Ionisation energy, band gap and electron affinity in a set of films that contain silicon

The table gives the ionisation energy, band gap and electron affinity of 9 films that contain silicon, all of which I computed at the PW91 level using GPAW 26.7.0. All structures were relaxed with PBEsol prior to the calculations reported here.

```
crystal,crystal structure,film,ionisation energy (eV),band gap (eV),electron affinity (eV)
Si5Sn(010),Imm2,"5.9 Å, H-capped",4.4,1.138,3.3
Si2Te3O10(001),–,"9 Å, Si at the surface",6.4,3.337,3.1
Si3GeSn2(100),Imm2,"8.2 Å, H-capped",4.5,0.985,3.5
SnSiO4(010),Cmmm,12.9 Å,7.2,1.408,5.8
TiSiC2(11-20),P3m1,4.9 Å,4.3,0.439,3.8
SiO2(10-10),P3_121,10.0 Å,8.0,3.951,4.1
Si7C(010),Cm,3.6 Å,5.0,0.721,4.3
Si3Ge2Sn(010),Imm2,"6.0 Å, H-capped",4.6,1.086,3.5
Si3N4(0001),P6_3/m,5.8 Å,6.2,2.366,3.9
```

Of all entries, SiO2(10-10) has the highest ionisation energy (8.0 eV) and TiSiC2(11-20) the lowest (4.3 eV). Crystals with a higher ionisation energy tend to have a larger band gap as well.

Compare Si7C(010) and Si5Sn(010). The ionisation energy of Si7C(010) is higher (5.0 eV against 4.4 eV), but its band gap is smaller (0.721 eV against 1.138 eV), contrary to the tendency. The mean ionisation energy is 7.2 eV for the 3 crystals that contain oxygen and 4.8 eV for those that do not.